The following table collects lattice parameter c, density and volume per atom for 8 crystals of space group Pmc2_1 that contain silicon. These are calculated values, obtained with PET-OMat-S using UPET.

```
crystal    c (Å)  density (g/cm³)  volume per atom (Å³)
CoPtSi2   5.3422            9.570                 13.46
YVSi2     6.9692            4.654                 17.48
CoPtSiGe  5.4117           10.337                 14.25
Zr2SiC    6.8096            6.252                 14.78
CoPdSi2   5.3985            6.922                 13.29
Hf2SiGe   6.9778           10.666                 17.81
CoNiSi2   5.2831            6.055                 11.92
PdPtSiSn  5.8912           10.372                 17.94
```

Among the crystals in the table, PdPtSiSn has the largest volume per atom (17.94 Å³), and CoNiSi2 has the smallest volume per atom (11.92 Å³). If we compare the volume per atom with the lattice parameter c, we see a general tendency for a larger volume per atom to come with a larger lattice parameter c. The tendency is not without exceptions. Compare PdPtSiSn with YVSi2: the volume per atom of PdPtSiSn, 17.94 Å³, is larger than the 17.48 Å³ of YVSi2, and yet the lattice parameter c of PdPtSiSn, 5.8912 Å, is smaller than that of YVSi2, 6.9692 Å. On average, the volume per atom is 13.23 Å³ for the 4 crystals that contain cobalt and 17.00 Å³ for the rest. A clear trend appears in CoNiSi2 11.92 Å³, CoPdSi2 13.29 Å³, CoPtSi2 13.46 Å³, where only one element changes down a group: the volume per atom increases from each crystal to the next.